# Calculated values: maximum atomic spin moment and work function of films with (100) faces

The table lists the maximum atomic spin moment and work function of 12 films with (100) faces, calculated with PBE in Quantum ESPRESSO 7.5.

```
crystal,crystal structure,film,max. spin moment of an atom (μB),work function (eV)
CrO2(100),P4_2/mnm,11.1 Å,1.8,6.113
NiPd(100),C2/m,8.7 Å,0.9,5.053
TiAu3(100),I4/mmm,6.4 Å,0.0,4.767
FeNi4(100),C2/m,7.2 Å,2.9,4.764
CoCu(100),C2/m,4.1 Å,1.8,4.759
FeNi6(100),C2/m,4.1 Å,2.8,4.724
Fe5Ni(100),Cmmm,4.0 Å,2.8,4.660
Fe2CoNi(100),I4/mmm,3.6 Å,3.0,4.603
CoNiPd(100),I4mm,6.6 Å,2.0,4.455
MnAlGe(100),P4/nmm,3.9 Å,3.2,4.383
MnCoSi(100),Pnma,11.4 Å,3.4,4.079
Fe2Ru(100),Fmmm,7.2 Å,2.8,4.051
```

The work function is largest for CrO2(100), with 6.113 eV, and smallest for Fe2Ru(100), with 4.051 eV. In most pairs of crystals, the one whose work function is larger has the smaller maximum atomic spin moment. FeNi4(100) has a larger work function than CoNiPd(100) (4.764 eV against 4.455 eV), yet its maximum atomic spin moment is larger, at 2.9 μB against 2.0 μB. TiAu3(100) and FeNi6(100) have nearly the same work function (4.767 eV and 4.724 eV) but clearly different values of the maximum atomic spin moment, at 0.0 μB and 2.8 μB.